Calculations with PBEsol in SIESTA supply the distance to the site's neighbours and change in volume per atom of the 10 point defects in crystals that contain antimony shown below.

| crystal | crystal structure | defect | mean distance to neighbours (Å) | change in volume (%) |
|---|---|---|---|---|
| BiSbO4 | Cmmm | F-doped, cell of 24 atoms | 2.114 | 2.186 |
| Ga4SbAsP2 | P3m1 | 25% Hg | 2.548 | 4.103 |
| BaCa2SbN | P4/mmm | 25% O | 2.573 | -0.866 |
| GaSb | Cmc2_1 | 25% Sn, −1% biaxial strain in the (10-10) plane | 2.646 | 0.026 |
| AlInSbP | P3m1 | 25% Mg | 2.663 | -2.768 |
| ZrCdSb2 | P3m1 | 11.1% Cu | 2.666 | -1.404 |
| GaIn2Sb3 | Pm | Sn-doped, cell of 24 atoms | 2.750 | -0.110 |
| InAlSb2 | R3m | 25% Cd, −1% biaxial strain in the (0001) plane | 2.754 | 1.351 |
| Ga3SbAsP | P3m1 | 16.7% Sn | 2.792 | 5.093 |
| In4SbAs3 | P-42m | 16.7% Se, +3% biaxial strain in the (001) plane | 2.799 | 1.425 |

The distance to the site's neighbours ranges from 2.114 Å for F-doped BiSbO4 to 2.799 Å for In4SbAs3 with 16.7% Se. No clear relation between the distance to the site's neighbours and the change in volume per atom can be discerned in this table. Taking separately the 4 crystals that contain indium, one obtains a mean distance to the site's neighbours of 2.741 Å. The remaining crystals give 2.556 Å. A similar distance to the site's neighbours, 2.548 Å for Ga4SbAsP2 with 25% Hg and 2.573 Å for BaCa2SbN with 25% O, is accompanied here by a distinct difference in change in volume per atom, 4.103 % as compared with -0.866 %.